Crystals that contain niobium: formation energy and transverse speed of sound

The table lists formation energy and transverse speed of sound for 12 crystals that contain niobium, calculated with r2SCAN in the unnamed plane-wave code.

```
crystal            formation energy (eV/atom)  transverse speed of sound (km/s)
Ti3NbN4 (Cmmm)                        -1.7433                             5.562
ZrNbMo2 (Heusler)                     -0.0017                             1.910
HfNbN (P3m1)                          -1.2028                             3.348
Nb2Mo3 (R-3m)                         -0.1192                             3.047
NbMo3N4 (P-6m2)                       -0.6941                             5.078
Nb4Al2CN (P-3m1)                      -0.7190                             4.238
Nb4Si2CN (P-3m1)                      -0.7032                             3.855
HfNbCN (P4/mmm)                       -1.2709                             4.178
TiNbRuMo (F-43m)                      -0.3884                             3.230
Nb3CN2 (I4/mmm)                       -0.9909                             4.559
TaNbC2 (P4/nmm)                       -0.7230                             4.439
TaNbBi2 (Imm2)                         0.4039                             1.851
```

Among these crystals, Ti3NbN4 has the highest transverse speed of sound, 5.562 km/s, and TaNbBi2 has the lowest, 1.851 km/s. In most pairs of crystals, the one with the higher transverse speed of sound has the lower formation energy. The tendency does not hold for NbMo3N4 and HfNbN. Although the transverse speed of sound of NbMo3N4 is higher (5.078 km/s compared with 3.348 km/s), its formation energy of -0.6941 eV/atom is higher than the -1.2028 eV/atom of HfNbN. Among the 7 crystals that contain nitrogen, the transverse speed of sound averages 4.403 km/s. For the remaining crystals, the average is 2.895 km/s.